With vdW-DF-cx in VASP 6.6.1, the lattice parameters a were calculated for 8 crystals with the rock-salt structure. The results are listed in the table. The mean atomic mass is not a result of the calculations. It follows from the formula.

```
crystal  a (Å)  mean atomic mass (u)
NiO       4.13                 37.35
FeO       4.26                 35.92
HfC       4.62                 95.25
PtRh      5.11                149.00
ZrS       5.19                 61.64
InPd      5.41                110.62
AlCl      6.00                 31.22
YSb       6.14                105.33
```

In this table, no clear relation is seen between mean atomic mass and lattice parameter a. At the top of the range in lattice parameter a stands YSb, with 6.14 Å. At the bottom stands NiO, with 4.13 Å.